### Effective hole mass, effective electron mass and minimum direct gap of single layers

We calculated the effective hole mass, effective electron mass and minimum direct gap of 11 single layers with PBEsol in SIESTA, and the results are listed below.

| crystal | hole mass (mₑ) | electron mass (mₑ) | minimum direct gap (eV) |
|---|---|---|---|
| Hf2TiS6 | 0.199 | 0.50 | 0.496 |
| InI | 0.251 | 0.21 | 2.061 |
| LaSnSbTe4 | 0.253 | 0.26 | 0.720 |
| Ta2BiAsS4O4 | 0.342 | 0.56 | 2.226 |
| Ta2BiSbS4O4 | 0.344 | 0.55 | 2.158 |
| Hf2SnS6 | 0.391 | 0.44 | 1.504 |
| ZrSnS4 | 0.433 | 0.68 | 1.448 |
| MoSe2 | 0.672 | 0.59 | 1.559 |
| HfTe2I2 | 0.771 | 0.56 | 1.065 |
| Al2GaIn3O6 | 0.979 | 1.44 | 0.918 |
| Ta2BiPS4O4 | 2.585 | 0.71 | 2.453 |

A larger effective electron mass mostly goes with a larger effective hole mass here, although the trend is not strict. Not all crystals follow this pattern. The effective electron mass is larger for Hf2TiS6 (0.50 mₑ) than for LaSnSbTe4 (0.26 mₑ), whereas the effective hole mass of Hf2TiS6 (0.199 mₑ) is smaller than that of LaSnSbTe4 (0.253 mₑ).